### Computed Young's modulus, mean nearest-neighbour distance and bulk modulus for crystals that contain aluminium

This table holds calculated Young's modulus, mean nearest-neighbour distance and bulk modulus for 14 crystals that contain aluminium, obtained with PET-MAD-S 1.6 in UPET.

```
crystal      structure  Young's modulus (GPa)  mean nearest-neighbour distance (Å)  bulk modulus (GPa)
Al2InB3N6         P31m                  214.8                                 1.67               235.7
Al2GaAs2P           P1                  105.0                                 2.41                70.0
AlIn4Sb3N2         R3m                   56.6                                 2.39                59.1
GaAlAs2             Cm                   99.6                                 2.46                67.4
Al3In3As5P          Cm                   84.3                                 2.49                63.5
Al5InN6             Cm                  280.2                                 1.90               187.2
Al3Ga3As2P4         Cm                  112.3                                 2.38                74.4
Al2CuAu         P2_1/m                  107.5                                 2.50               101.0
Al2BAs2P         I-4m2                  141.6                                 2.27                85.5
Al3Ga2SbAs4        R3m                   95.4                                 2.47                63.6
Al3In2Sb5         Imm2                   61.8                                 2.70                47.4
ZnAlPd4         Pmn2_1                  149.6                                 2.56               151.2
AlGa2N3           Immm                  417.0                                 2.06               263.3
AlGaTe3           C2/m                   56.3                                 2.66                47.6
```

As a tendency, crystals with a larger mean nearest-neighbour distance showed a lower Young's modulus. One exception was ZnAlPd4: its mean nearest-neighbour distance was larger than that of AlIn4Sb3N2 (2.56 Å against 2.39 Å), yet its Young's modulus was higher (149.6 GPa against 56.6 GPa). At the top of the range in mean nearest-neighbour distance stood Al3In2Sb5 with 2.70 Å, and at the bottom Al2InB3N6 with 1.67 Å.